All electron affinity and band gap values in the following table come from SCAN calculations in VASP. The table covers 7 films that contain phosphorus. All calculations start from structures relaxed with another method, PBEsol.

```
crystal	crystal structure	film	electron affinity (eV)	band gap (eV)
AlIn4As3P2(100)	C2	18.7 Å	3.484	1.15
Ga3AsP2(100)	I-4m2	3.9 Å	3.549	1.94
AlGa3AsP3(11-20)	R3m	3.9 Å	3.743	2.07
Al2SbP(11-20)	R3m	8.2 Å	4.273	1.08
BiP(11-20)	R3m	10.2 Å	4.298	0.37
Cd2P3I(001)	C2/c	7.4 Å	4.560	0.34
AlIn2AsP2(11-20)	P3m1	6.1 Å	4.736	0.76
```

The electron affinity ranges from 3.484 eV for AlIn4As3P2(100) up to 4.736 eV for AlIn2AsP2(11-20). A larger electron affinity tends to come with a smaller band gap here, although the pattern is not strict.

Among the exceptions I count AlGa3AsP3(11-20) and AlIn4As3P2(100). Here the crystal with the larger electron affinity, AlGa3AsP3(11-20) (3.743 eV against 3.484 eV), has the larger band gap (2.07 eV against 1.15 eV). I split the table into the 4 crystals that contain arsenic and the remaining ones. Their mean electron affinities are 3.878 eV and 4.377 eV. I find Al2SbP(11-20) and BiP(11-20) nearly matched in electron affinity (4.273 eV, 4.298 eV), while their band gap values (1.08 eV, 0.37 eV) are clearly different.